Calculation of change in volume per atom and distance to the site's neighbours for point defects in crystals that contain tin

The change in volume per atom and distance to the site's neighbours of 20 point defects in crystals that contain tin were obtained from PET-OMat-S calculations performed with UPET and are collected in the table.

| crystal | crystal structure | defect | change in volume (%) | mean distance to neighbours (Å) |
|---|---|---|---|---|
| SnF2 | P4_12_12 | Li-doped, cell of 24 atoms | -7.09 | 2.04 |
| Sc2SnS4 | P4/mmm | 6.25% N | -3.36 | 2.41 |
| In3Au4Sn3 | P3m1 | 25% Pt | -2.97 | 2.81 |
| SrCaSn | Pnma | 12.5% Y | -1.97 | 3.71 |
| Cu3Sn | P6_3/mmc | Ge-doped, cell of 24 atoms | -1.83 | 2.68 |
| SnSe | rock salt | Cd-doped, cell of 32 atoms | -0.77 | 2.96 |
| Na2CoSnO4 | C2/m | Al-doped, cell of 32 atoms | -0.52 | 2.00 |
| Au5Sn | R32 | Mn-doped, cell of 24 atoms | -0.50 | 2.94 |
| MgSn2Pb3Se6 | P3m1 | 16.7% Sb | -0.38 | 2.94 |
| MnPtSn | half-Heusler | V-doped, cell of 24 atoms | -0.31 | 2.61 |
| Si2Ge2SnC | Cm | N-doped, cell of 36 atoms | 0.10 | 1.90 |
| Si5SnC6 | P3m1 | B-doped, cell of 48 atoms | 1.02 | 1.96 |
| YAuSn | P6_3mc | 16.7% Cd | 1.15 | 3.01 |
| HfZn2SnO6 | R3 | 12.5% Au | 1.51 | 2.17 |
| Si6Ge5Sn | P3m1 | 16.7% Ga | 1.77 | 2.48 |
| SnO2 | rutile | 6.25% F | 2.12 | 2.26 |
| Ba2TiSnO6 | P4mm | Bi-doped, cell of 40 atoms | 3.00 | 2.24 |
| Cu2HgSnSe4 | I-42m | 25% Mn | 3.25 | 2.53 |
| SnPb4S5 | R-3m | 20% Br | 6.17 | 3.30 |
| SrSnO3 | Imma | 16.7% S | 12.29 | 2.50 |

Of all entries, SrSnO3 with 16.7% S has the largest change in volume per atom and Li-doped SnF2 the smallest, with 12.29 % and -7.09 % respectively. For the crystals listed, the change in volume per atom does not follow the distance to the site's neighbours in any evident way.

Although Si6Ge5Sn with 16.7% Ga and SrSnO3 with 16.7% S have almost equal distances to the site's neighbours (2.48 Å and 2.50 Å), a clear difference in the change in volume per atom is found, with 1.77 % against 12.29 %. The 5 crystals that contain oxygen have a mean change in volume per atom of 3.68 %, while the mean for the others is -0.38 %.